Crystals with the bcc structure: Fermi velocity and density of states near the Fermi level

For 9 crystals with the bcc structure, the Fermi velocity and density of states near the Fermi level given below were calculated at the rSCAN level using Quantum ESPRESSO 7.5. The crystal structures had been relaxed beforehand with PBEsol.

```
crystal  mean Fermi velocity (×10⁵ m/s)  DOS within 0.2 eV of the Fermi level (states/eV per atom)
Ru                                 4.00                                                      1.765
Nb                                 6.06                                                      1.395
Ni                                 3.18                                                      1.341
Ta                                 6.17                                                      1.274
Co                                 5.11                                                      0.915
Pt                                 7.45                                                      0.887
Fe                                 5.07                                                      0.633
Mo                                 8.55                                                      0.547
W                                  8.51                                                      0.437
```

In terms of Fermi velocity, Mo (8.55 ×10⁵ m/s) and Ni (3.18 ×10⁵ m/s) mark the two ends of the range. In general, the Fermi velocity is lower where the density of states near the Fermi level is higher, although the trend is not strict. The tendency does not hold for Ta and Fe. Although Ta has a higher density of states near the Fermi level (1.274 states/eV per atom, against 0.633 states/eV per atom for Fe), its Fermi velocity of 6.17 ×10⁵ m/s is higher than the 5.07 ×10⁵ m/s of Fe.